Table of volume per atom and density for crystals that contain oxygen

I ran LDA calculations in VASP for 17 crystals that contain oxygen, and the table gives the volume per atom and density that came out of them. I did not calculate the mean atomic mass. It comes directly from the chemical formula.

```
crystal               volume per atom (Å³)  mean atomic mass (u)  density (g/cm³)
AlGaP2O8 (C2)                        13.68                  23.9             2.90
TiWO5 (I4mm)                         17.09                  44.5             4.33
CuScO2 (R-3m)                        12.23                  35.1             4.77
YCuO2 (R-3m)                         14.68                  46.1             5.22
Mg2HfTiO6 (Fm-3m)                    11.77                  37.1             5.23
NbSiO4 (Cmmm)                         9.47                  30.8             5.41
SrLi2TaNbO7 (P4/mmm)                 11.50                  40.6             5.86
Na3TaSb2O9 (P-3m1)                   11.89                  42.5             5.93
MnAuC2O6 (R-3)                       10.20                  37.2             6.05
CdCuSn2O4 (Pm)                       16.15                  59.7             6.13
BaCaSn2O6 (Fm-3m)                    13.25                  51.1             6.40
YBiCl2O2 (P4mm)                      16.68                  66.8             6.65
PbSbAsO6 (P312)                      13.31                  55.5             6.93
Sr3CaZn2W2O12 (P1)                   11.90                  49.7             6.93
Ba2ScBiO6 (P4/mmm)                   14.57                  62.5             7.12
La2TiRuO6 (P4/mmm)                   11.74                  52.3             7.39
WO2 (P6_3/mmc)                       11.18                  71.9            10.69
```

The highest density in the table belongs to WO2, at 10.69 g/cm³, and the lowest to AlGaP2O8, at 2.90 g/cm³. As a tendency, the density and the mean atomic mass rise together in this table.

The tendency does not hold for NbSiO4 and TiWO5. The density of NbSiO4 is 5.41 g/cm³ and that of TiWO5 is 4.33 g/cm³, but the mean atomic mass of NbSiO4, 30.8 u, is lower than the 44.5 u of TiWO5. Although the atoms of TiWO5 are heavier than those of NbSiO4, TiWO5 is less dense. This follows from its larger volume per atom: 17.09 Å³, compared with 9.47 Å³. Comparing MnAuC2O6 with YCuO2 gives another exception. With 6.05 g/cm³ against 5.22 g/cm³, the density of MnAuC2O6 is higher, whereas its mean atomic mass is lower: 37.2 u against 46.1 u. Compared with MnAuC2O6, YCuO2 has the heavier atoms and still the lower density, because its volume per atom of 14.68 Å³ exceeds the 10.20 Å³ of MnAuC2O6. A similar density does not guarantee a similar mean atomic mass. MnAuC2O6 has 6.05 g/cm³ and CdCuSn2O4 has 6.13 g/cm³, but their mean atomic masses are 37.2 u and 59.7 u.

Calculations of this kind do not show whether all of these crystals can be made, and some of them exist only on paper.